Here are volume per atom, formation energy and density for 14 crystals of three elements. All values come from LDA calculations run in SIESTA.

```
crystal,volume per atom (Å³),formation energy (eV/atom),density (g/cm³)
MgAl2O4 (R3m),9.22,-3.3749,3.659
SiGeO4 (Ima2),20.42,-2.3332,2.232
WPbO4 (Pnna),13.43,-2.3286,9.379
Hf2CO (R-3m),11.66,-2.0813,13.702
MgSnO2 (P2_1/m),15.49,-2.0794,4.690
Li7TaS6 (R3),16.34,-1.3568,3.063
NbHN (Pmn2_1),9.09,-0.9414,6.570
NiCu2O4 (I4_1/a),9.04,-0.9032,6.558
Zn2Ga2S5 (P-3m1),16.72,-0.8083,4.752
Pb2SeS (R-3m),26.73,-0.6315,8.159
WTeS (P6_3mc),20.06,-0.5371,9.478
GaInN2 (R-3m),10.79,-0.3349,8.175
Al4CuRu (I422),14.70,-0.3029,5.131
VCrNi8 (P4/m),10.17,-0.1348,9.346
```

Sorting by volume per atom leaves the density column without any clear trend. The density follows from two numbers: mean atomic mass in u divided by volume per atom in Å³, times 1.6605 for g/cm³. Of all crystals in the table, Pb2SeS has the largest volume per atom (26.73 Å³) and NiCu2O4 the smallest volume per atom (9.04 Å³).